Density and volume per atom for a set of crystals that contain iridium

With WC in GPAW, the density and volume per atom were calculated for 12 crystals that contain iridium. The table collects the results. Unlike the other columns, the mean atomic mass was not calculated but taken from the formula.

```
crystal              density (g/cm³)  mean atomic mass (u)  volume per atom (Å³)
TiCu4Ir (F-43m)                 11.0                 82.38                 12.45
IrO2 (rutile)                   11.8                 74.74                 10.51
CaIr2 (cubic Laves)             13.4                141.51                 17.59
HfAlIrRu (F-43m)                13.6                124.69                 15.17
IrSi (P2_13)                    13.7                110.15                 13.31
SrIr2 (cubic Laves)             13.9                157.35                 18.73
Cu2Ir (CdI2 type)               14.0                106.44                 12.62
HfInIrRu (F-43m)                14.8                146.65                 16.46
IrRu3 (P6_3/mmc)                15.2                123.86                 13.56
LaIr2 (cubic Laves)             15.5                174.45                 18.71
GaIr (CsCl type)                15.6                130.97                 13.95
ZrIr2 (cubic Laves)             15.9                158.55                 16.58
```

The largest volume per atom in the table belongs to SrIr2, at 18.73 Å³, and the smallest to IrO2, at 10.51 Å³. Across the table, a larger volume per atom is mostly found in crystals whose mean atomic mass is higher. Against this tendency, HfInIrRu has a higher mean atomic mass than CaIr2 (146.65 u against 141.51 u) but a smaller volume per atom (16.46 Å³ against 17.59 Å³).